**Table of crystals that contain iron with maximum atomic spin moment, density and mean nearest-neighbour distance**

The maximum atomic spin moment, density and mean nearest-neighbour distance of 8 crystals that contain iron are given below. Each value is a calculated result. The calculations used PBE in GPAW 26.7.0.

<table>
<tr><th>crystal</th><th>structure</th><th>max. spin moment of an atom (μB)</th><th>density (g/cm³)</th><th>mean nearest-neighbour distance (Å)</th></tr>
<tr><td>MnAlFe2</td><td>Heusler</td><td>2.3</td><td>7.0</td><td>2.46</td></tr>
<tr><td>MnFePt2</td><td>P4/mmm</td><td>3.6</td><td>14.3</td><td>2.70</td></tr>
<tr><td>AlFe2W</td><td>Heusler</td><td>0.5</td><td>10.6</td><td>2.54</td></tr>
<tr><td>SrScMnFeO6</td><td>R3</td><td>3.8</td><td>4.9</td><td>2.02</td></tr>
<tr><td>FeCo2</td><td>P-3m1</td><td>2.5</td><td>8.5</td><td>2.49</td></tr>
<tr><td>Fe3Mo</td><td>Fm-3m</td><td>2.5</td><td>8.7</td><td>2.53</td></tr>
<tr><td>ZrFeO3</td><td>R3c</td><td>3.4</td><td>5.5</td><td>2.07</td></tr>
<tr><td>NbFe</td><td>CsCl type</td><td>1.3</td><td>8.5</td><td>2.66</td></tr>
</table>

- The highest density belongs to MnFePt2, with 14.3 g/cm³. The lowest belongs to SrScMnFeO6, with 4.9 g/cm³.
- The density mostly grows with the mean nearest-neighbour distance. A few crystals may break this pattern.
- NbFe and Fe3Mo go against this tendency. NbFe has the larger mean nearest-neighbour distance, 2.66 Å against 2.53 Å. Yet its density is lower, 8.5 g/cm³ against 8.7 g/cm³.